Listed here are 14 crystals of space group R3m together with their shear modulus and elastic constant C11, each calculated with GFN1-xTB in tblite. Not all of the crystals considered need be obtainable in practice. Calculations of this kind do not decide the matter, and some exist only on paper.

\begin{tabular}{lrr}
\hline
crystal & shear modulus (GPa) & C11 (GPa) \\
\hline
B5As2P3 & 133.3 & 353 \\
TiSi4C5 & 97.9 & 367 \\
Al2Ga2BP5 & 38.7 & 131 \\
Al4GaP5 & 38.2 & 127 \\
Al7AsP6 & 36.5 & 125 \\
Ga5As2P3 & 35.4 & 117 \\
Ga7As3P4 & 35.1 & 116 \\
Al2Ga3As2P3 & 34.3 & 117 \\
Al5As2P3 & 33.6 & 122 \\
Al2GaInP4 & 33.1 & 118 \\
AlGa2In2P5 & 32.4 & 117 \\
Ga2In3AsP4 & 29.4 & 109 \\
AlIn6As2P5 & 21.3 & 93 \\
CuAgCl2 & 7.5 & 57 \\
\hline
\end{tabular}

Of the crystals in the table, B5As2P3 has the highest shear modulus (133.3 GPa) and CuAgCl2 the lowest (7.5 GPa). On the whole, the elastic constant C11 is higher where the shear modulus is higher, though the tendency is not strict. Ga5As2P3 and Al5As2P3 run against this tendency. Ga5As2P3 has the higher shear modulus of the two (35.4 GPa against 33.6 GPa), yet its elastic constant C11 is lower (117 GPa against 122 GPa). The shear modulus is not monotonic in the series B5As2P3 133.3 GPa, Al5As2P3 33.6 GPa, Ga5As2P3 35.4 GPa, in which one element descends through its group.